Results for crystals of three elements: shear modulus and volume per atom

The following table holds calculated shear modulus and volume per atom for 12 crystals of three elements. The calculations used r2SCAN and were run in VASP. Only the mean atomic mass comes from the formula. It is not an outcome of the calculations.

| crystal | shear modulus (GPa) | volume per atom (Å³) | mean atomic mass (u) |
|---|---|---|---|
| SrAs2O6 (P-31m) | 67 | 12.51 | 37.1 |
| K4SeS (P4/mmm) | 9 | 35.80 | 44.6 |
| HfV3C4 (Pm-3m) | 204 | 9.89 | 47.4 |
| HfPN3 (Amm2) | 72 | 14.14 | 50.3 |
| NbMoN2 (P-6m2) | 195 | 10.48 | 54.2 |
| AlInAs2 (P-4m2) | 36 | 25.48 | 72.9 |
| SiGe2Sn (P-4m2) | 47 | 24.83 | 73.0 |
| In2AsN (P-4m2) | 32 | 21.35 | 79.6 |
| Al3GaSb4 (Pm) | 32 | 29.38 | 79.7 |
| InCuSe2 (I-42d) | 23 | 24.58 | 84.1 |
| SnPb2S3 (P-3m1) | 33 | 25.97 | 104.9 |
| Ga2HgTe4 (I-42m) | 16 | 32.40 | 121.5 |

The highest shear modulus in the table belongs to HfV3C4, the lowest shear modulus to K4SeS. The volume per atom and the shear modulus mostly move in opposite directions: crystals with a larger volume per atom usually show a lower shear modulus. The tendency does not hold for SnPb2S3 and InCuSe2. Although SnPb2S3 has a larger volume per atom (25.97 Å³, compared with 24.58 Å³), its shear modulus is higher: 33 GPa against 23 GPa.